### A table of crystals of space group P-4m2 with their density and mean nearest-neighbour distance

Below are the density and mean nearest-neighbour distance of 12 crystals of space group P-4m2. We calculated them with revPBE+D3(BJ), using CP2K. Unlike the other values, the mean atomic mass is simply worked out from the formula.

```
crystal  density (g/cm³)  mean nearest-neighbour distance (Å)  mean atomic mass (u)
Ga2AsP             4.806                                 2.38                 61.34
HgCdTe2            6.813                                 2.82                142.05
Hg2SeS             7.736                                 2.59                128.05
Al2AsN             3.911                                 2.06                 35.72
Ga2SbAs            5.466                                 2.52                 84.03
GaAlSb2            4.962                                 2.64                 85.06
GaInAs2            5.479                                 2.51                 83.60
GePb4C3            8.858                                 2.39                117.18
Zn2SeS             4.843                                 2.36                 60.45
GaAlN2             4.791                                 1.90                 31.18
Ga2AsN             5.749                                 2.14                 57.09
Cd2SeS             5.239                                 2.57                 83.96
```

HgCdTe2 has the largest mean nearest-neighbour distance in the table, at 2.82 Å. GaAlN2 has the smallest mean nearest-neighbour distance, at 1.90 Å. Crystals with a higher mean atomic mass tend to have a larger mean nearest-neighbour distance as well. The rule is not strict. GePb4C3 is an exception. Its mean atomic mass is higher than that of Cd2SeS (117.18 u against 83.96 u). Yet its mean nearest-neighbour distance is smaller: 2.39 Å against 2.57 Å. Look at this series, where one element moves down a group: Zn2SeS 2.36 Å, Cd2SeS 2.57 Å, Hg2SeS 2.59 Å. The mean nearest-neighbour distance rises at every step.